This table collects calculated minimum optical phonon frequencies for 16 crystals that contain scandium. The calculations were carried out in VASP 6.6.1 with PBEsol. The mean atomic mass was not calculated but simply worked out from each formula.

```
crystal    structure  mean atomic mass (u)  min. optical phonon at Γ (cm⁻¹)
NaSc2FeO6        R-3                    26                              157
YSc4InN6          Cm                    39                              121
ScAg          P4/nmm                    76                              111
Sc3PbB         Pm-3m                    71                              110
YScIn2N4        Pmmm                    52                               99
YSc2AlN4          Pm                    33                               99
LiScTe2         R-3m                    77                               93
ScGaO3          C2/m                    33                               89
ScGaO3      P6_3/mmc                    33                               71
Mg2Sc6O        Fm-3m                    37                               61
ScCuSeS         Pmm2                    55                               48
Sc2GaInN4     I4/mmm                    41                              −39
ScBiO3          P4mm                    60                             −113
YScAlN3         I4mm                    34                             −199
ScAlBi2O6     P4/mmm                    59                             −214
YScBN3          Imm2                    31                             −731
```

In this table there is no clear relationship between the mean atomic mass and the minimum optical phonon frequency. Looking at the minimum optical phonon frequency, the two ends of the range are NaSc2FeO6 at 157 cm⁻¹ and YScBN3 at −731 cm⁻¹. It should be pointed out that the negative frequencies in the table are imaginary frequencies written with a minus sign. Their presence means the structure is not stable as it stands.